### Poisson's ratio and formation energy of crystals of three elements

Calculated data: Poisson's ratio and formation energy of 9 crystals of three elements. Method: LDA. Program: VASP 6.6.1.

```
crystal               Poisson's ratio  formation energy (eV/atom)
LiAlTe2 (R-3m)                  0.208                      -0.633
ZnCdO2 (P3m1)                   0.411                      -1.415
LiZnN (half-Heusler)            0.208                      -0.525
SrAgAs (P6_3/mmc)               0.246                      -0.828
AlAuO2 (R-3m)                   0.330                      -2.245
NbAlRu2 (P4/mmm)                0.295                      -0.569
Sn2SeS (R-3m)                   0.271                      -0.475
V3Al3N8 (P-6)                   0.385                      -1.147
YGaN2 (P3m1)                    0.374                      -1.116
```

There is a tendency here. Crystals with a higher Poisson's ratio usually have a lower formation energy. Compare Sn2SeS with LiAlTe2. Sn2SeS has the higher Poisson's ratio (0.271 against 0.208), but its formation energy is higher (-0.475 eV/atom against -0.633 eV/atom).